Values of change in volume per atom and distance to the site's neighbours in a set of point defects in crystals that contain tin

The table lists the change in volume per atom and distance to the site's neighbours of 11 point defects in crystals that contain tin, calculated with PET-OMAD-S in UPET 0.3.1.

| crystal | crystal structure | defect | change in volume (%) | mean distance to neighbours (Å) |
|---|---|---|---|---|
| SnPb3S4 | P4/mmm | 6.25% Bi | 1.56 | 3.049 |
| MgCu4Sn | F-43m | Sb-doped, cell of 24 atoms | 0.49 | 2.940 |
| LiSnTeSe | R3m | 25% Br | 3.23 | 2.901 |
| SnSb2Te2Se2 | R-3m | Ga-doped, cell of 28 atoms | -1.62 | 2.710 |
| CuSn | NiAs type | 6.25% In | -0.07 | 2.702 |
| ZnSnSb2 | I-42d | 25% Al | -2.58 | 2.668 |
| GeSn | P-3m1 | 6.25% P | -0.25 | 2.578 |
| Si4Ge3Sn3 | R3m | 25% P | 0.62 | 2.536 |
| Si7Sn9 | Cmm2 | 14.3% B | -5.11 | 2.297 |
| Si5SnC6 | P31m | P-doped, cell of 36 atoms | 3.16 | 2.195 |
| Si2GeSnO8 | Immm | 25% Al | 2.00 | 1.903 |

The values of distance to the site's neighbours scatter without a clear dependence on change in volume per atom. The largest distance to the site's neighbours in the table belongs to SnPb3S4 with 6.25% Bi (3.049 Å), the smallest distance to the site's neighbours to Si2GeSnO8 with 25% Al (1.903 Å). A mean distance to the site's neighbours of 2.233 Å holds for the 4 crystals that contain silicon, compared with 2.793 Å for the remaining ones.